Below are the calculated maximum shift of a host atom and defect formation energy of 18 gallium interstitials. The calculations used PET-OMat-S+D3(BJ) as implemented in UPET.

| crystal | crystal structure | defect | max. shift of a host atom (Å) | defect formation energy (eV) |
|---|---|---|---|---|
| AlGa2InO6 | R3 | Ga interstitial, cell of 41 atoms | 1.384 | 5.910 |
| GaInN2 | Cm | Ga interstitial, cell of 37 atoms | 0.242 | 4.947 |
| GaAs | zinc blende | Ga interstitial, cell of 33 atoms | 0.169 | 3.287 |
| Al4GaP5 | Imm2 | Ga interstitial, cell of 31 atoms | 0.185 | 2.995 |
| AlGa2AsP2 | P3m1 | Ga interstitial, cell of 25 atoms | 0.212 | 2.929 |
| Ga2AsP | R3m | Ga interstitial, cell of 29 atoms | 0.179 | 2.801 |
| Ga2CS | Cm | Ga interstitial, +3.6% biaxial strain in the (10-10) plane, cell of 33 atoms | 0.208 | 2.197 |
| GaAlP2 | P3m1 | Ga interstitial, cell of 37 atoms | 0.114 | 2.132 |
| AlGa2InAs4 | R3m | Ga interstitial, cell of 33 atoms | 0.212 | 2.057 |
| GaIn4P5 | R3m | Ga interstitial, cell of 31 atoms | 0.087 | 1.991 |
| Ga3SbAs2 | P3m1 | Ga interstitial, cell of 25 atoms | 0.136 | 1.696 |
| Ga4SeS3 | P3m1 | Ga interstitial, cell of 33 atoms | 0.304 | 1.177 |
| Al5GaSb4P2 | Cm | Ga interstitial, cell of 37 atoms | 0.124 | 1.052 |
| GaInSeS | P-6m2 | Ga interstitial, cell of 33 atoms | 0.235 | 0.937 |
| Ga2TeSe | P6_3mc | Ga interstitial, cell of 33 atoms | 0.257 | 0.830 |
| GaIn3TeSe3 | P3m1 | Ga interstitial, cell of 33 atoms | 0.238 | 0.773 |
| Ga2TeS | P-6m2 | Ga interstitial, +1.5% biaxial strain in the (0001) plane, cell of 33 atoms | 0.273 | 0.760 |
| GaIn3Te2Se2 | P3m1 | Ga interstitial, cell of 33 atoms | 0.209 | 0.688 |

In defect formation energy, the table spans from the Ga interstitial in GaIn3Te2Se2, at 0.688 eV, up to the Ga interstitial in AlGa2InO6, at 5.910 eV. Sorting the crystals by maximum shift of a host atom does not bring any clear order into their defect formation energies.

The Ga interstitial in GaInN2 and the Ga interstitial in GaIn3TeSe3 have nearly the same maximum shift of a host atom (0.242 Å and 0.238 Å), yet their defect formation energies differ clearly: 4.947 eV and 0.773 eV. Separating the table into crystals that contain tellurium and those that do not gives mean defect formation energies of 0.763 eV for the 4 in the first group and 2.579 eV for the rest.

All defects considered here are neutral. Their energies refer to atoms exchanged with the pure elements.